Listed here are the substitution energy, change in volume per atom and distance to the site's neighbours of 14 bismuth-doped crystals, as obtained from PBEsol calculations run in the unnamed plane-wave code.

\begin{tabular}{lrrrrr}
\hline
crystal & crystal structure & defect & substitution energy (eV) & change in volume (\%) & mean distance to neighbours (Å) \\
\hline
Na3Sn & I4/mmm & Bi-doped, cell of 32 atoms & -0.650 & 0.293 & 3.393 \\
Th2SbN2 & I4/mmm & Bi-doped, −2\% biaxial strain in the (001) plane, cell of 25 atoms & 0.112 & 0.461 & 3.821 \\
CaRu4Sn6 & I-42m & Bi-doped, cell of 33 atoms & 0.291 & 0.511 & 2.692 \\
Al3In4Sb7 & Cm & Bi-doped, cell of 42 atoms & 0.356 & 0.403 & 2.857 \\
Ir5Sn7 & I4mm & Bi-doped, cell of 36 atoms & 0.656 & 0.594 & 2.760 \\
Ga4SnSb2Te & I-42m & Bi-doped, cell of 32 atoms & 0.805 & -0.047 & 2.726 \\
Si3Sn & P2\_1/m & Bi-doped, cell of 32 atoms & 0.814 & 0.697 & 2.747 \\
Si5Ge6Sn & P3m1 & Bi-doped, cell of 48 atoms & 0.859 & 0.630 & 2.696 \\
Ni3Cu3Sb2 & P-4m2 & Bi-doped, cell of 32 atoms & 1.007 & 1.052 & 2.710 \\
Al & hcp & Bi-doped, cell of 48 atoms & 1.303 & 2.316 & 2.991 \\
Si5Ge3 & R3m & Bi-doped, cell of 32 atoms & 1.455 & 1.976 & 2.650 \\
InP & zinc blende & Bi-doped, cell of 32 atoms & 1.676 & 1.896 & 2.748 \\
NiSi & P2\_13 & Bi-doped, cell of 32 atoms & 3.233 & 6.594 & 2.791 \\
Zn5Be2Se3S4 & R3m & Bi-doped, cell of 42 atoms & 3.353 & 1.542 & 2.533 \\
\hline
\end{tabular}

The substitution energy ranges from -0.650 eV for Bi-doped Na3Sn to 3.353 eV for Bi-doped Zn5Be2Se3S4. If one sorts the crystals by change in volume per atom, the substitution energy mostly increases along with it: a larger change in volume per atom tends to come with a higher substitution energy. One exception is Bi-doped Th2SbN2. Its change in volume per atom is larger than that of Bi-doped Ga4SnSb2Te (0.461 % against -0.047 %), and still its substitution energy, at 0.112 eV, is lower than that of Bi-doped Ga4SnSb2Te, at 0.805 eV. Likewise, Bi-doped Al does not follow the tendency when set beside Bi-doped Zn5Be2Se3S4. Although Bi-doped Al has a larger change in volume per atom than Bi-doped Zn5Be2Se3S4 (2.316 % and 1.542 %), its substitution energy is lower, at 1.303 eV against 3.353 eV for Bi-doped Zn5Be2Se3S4. Averaged over the 6 crystals that contain tin, the substitution energy is 0.463 eV. The remaining crystals give a mean of 1.562 eV. For the defects, two conventions apply: they are neutral, and atoms are exchanged with the pure elements.